# Data brief: basal-plane phonon-limited resistivity at 300 K and density of crystals of space group R-3m that contain scandium

The basal-plane phonon-limited resistivity at 300 K and density of 6 crystals of space group R-3m that contain scandium were computed at the PBEsol level with the unnamed code. The table below gives the results.

```json
[
  {"crystal": "Sc2AsSe", "basal-plane phonon-limited resistivity at 300 K (μΩ cm)": 17, "density (g/cm³)": 5.1},
  {"crystal": "Sc2SeS", "basal-plane phonon-limited resistivity at 300 K (μΩ cm)": 29, "density (g/cm³)": 4.5},
  {"crystal": "Sc2AsS", "basal-plane phonon-limited resistivity at 300 K (μΩ cm)": 19, "density (g/cm³)": 4.4},
  {"crystal": "Sc2GeSe", "basal-plane phonon-limited resistivity at 300 K (μΩ cm)": 22, "density (g/cm³)": 5.0},
  {"crystal": "Sc", "basal-plane phonon-limited resistivity at 300 K (μΩ cm)": 66, "density (g/cm³)": 3.2},
  {"crystal": "Sc2C", "basal-plane phonon-limited resistivity at 300 K (μΩ cm)": 28, "density (g/cm³)": 3.3}
]
```

In general, the density was lower where the basal-plane phonon-limited resistivity at 300 K was higher. Against this, Sc2SeS had a higher basal-plane phonon-limited resistivity at 300 K than Sc2AsS (29 μΩ cm and 19 μΩ cm), while its density was higher (4.5 g/cm³ and 4.4 g/cm³). Averaged over the 3 crystals that contain selenium, the basal-plane phonon-limited resistivity at 300 K was 23 μΩ cm, against 38 μΩ cm for the rest.